For 12 crystals that contain oxygen, the mean nearest-neighbour distance and density were calculated with MACE-MPA-0 in MACE 0.3.16, and the table gathers the results. Mean atomic masses are fixed by the formula alone and are not outputs of the calculations.

<table>
<tr><th>crystal</th><th>mean nearest-neighbour distance (Å)</th><th>density (g/cm³)</th><th>mean atomic mass (u)</th></tr>
<tr><td>Ba4Hf5PbO15 (P4/mmm)</td><td>2.268</td><td>8.49</td><td>76</td></tr>
<tr><td>HfMn2SnO6 (R3)</td><td>2.089</td><td>6.63</td><td>50</td></tr>
<tr><td>SrZnO2 (Pnma)</td><td>2.140</td><td>5.38</td><td>46</td></tr>
<tr><td>SrCaCo2O4 (I4/mmm)</td><td>2.133</td><td>4.92</td><td>39</td></tr>
<tr><td>GaCd2AgO4 (Aem2)</td><td>2.016</td><td>6.21</td><td>58</td></tr>
<tr><td>BaSr2Pb3O9 (P-3m1)</td><td>2.297</td><td>7.45</td><td>72</td></tr>
<tr><td>K2ZrNiO4 (F-43m)</td><td>2.353</td><td>2.75</td><td>37</td></tr>
<tr><td>MgZn2CdO4 (I4/mmm)</td><td>2.154</td><td>6.25</td><td>41</td></tr>
<tr><td>Li2TiCoO4 (C2/m)</td><td>2.031</td><td>4.08</td><td>23</td></tr>
<tr><td>TiNbIr2O8 (Imm2)</td><td>1.986</td><td>7.95</td><td>54</td></tr>
<tr><td>NaLi7O4 (R-3m)</td><td>1.874</td><td>1.36</td><td>11</td></tr>
<tr><td>Sr2ZrRuO6 (I4/m)</td><td>2.147</td><td>5.71</td><td>46</td></tr>
</table>

- The highest density in the table belongs to Ba4Hf5PbO15, at 8.49 g/cm³, and the lowest density to NaLi7O4, at 1.36 g/cm³.
- Sorting the table by density reveals a broad trend: crystals with a higher density mostly have a higher mean atomic mass too.
- HfMn2SnO6 and GaCd2AgO4 do not fit the pattern. The density of HfMn2SnO6, 6.63 g/cm³, is higher than that of GaCd2AgO4, 6.21 g/cm³, but its mean atomic mass is lower: 50 u versus 58 u.
- Each atom of GaCd2AgO4 occupies 15.6 Å³, each atom of HfMn2SnO6 only 12.6 Å³. Since density equals mean atomic mass divided by volume per atom, this difference in volume is enough to make GaCd2AgO4 the less dense crystal despite its heavier atoms.